**Crystals of space group P2/m that contain sulfur: lattice parameter b and volume per atom**

For 8 crystals of space group P2/m that contain sulfur, lattice parameter b and volume per atom were calculated with LDA using the unnamed code and are tabulated below. Mean atomic masses follow from the formulas, not from the calculations. As is usual for LDA, volumes are slightly underestimated and densities slightly overestimated.

```
crystal    mean atomic mass (u)   b (Å)  volume per atom (Å³)
In8SeS5                    82.7  3.9079                24.262
ZrSnSe2S2                  72.0  3.6684                23.016
PtSnSe2S2                  89.3  3.7092                20.835
ZrPtSe2S2                  84.7  3.6486                20.661
GeSeS                      61.2  3.4569                20.169
NbPtSe2S2                  85.0  3.5100                19.908
TiPtSe2S2                  77.5  3.5149                19.064
FeRuS4                     47.5  3.4299                13.770
```

The volume per atom is largest for In8SeS5 (24.262 Å³) and smallest for FeRuS4 (13.770 Å³). In most cases a crystal with a larger volume per atom also has a larger lattice parameter b. GeSeS is an exception: its volume per atom is larger than that of TiPtSe2S2 (20.169 Å³ against 19.064 Å³), yet its lattice parameter b is smaller (3.4569 Å against 3.5149 Å).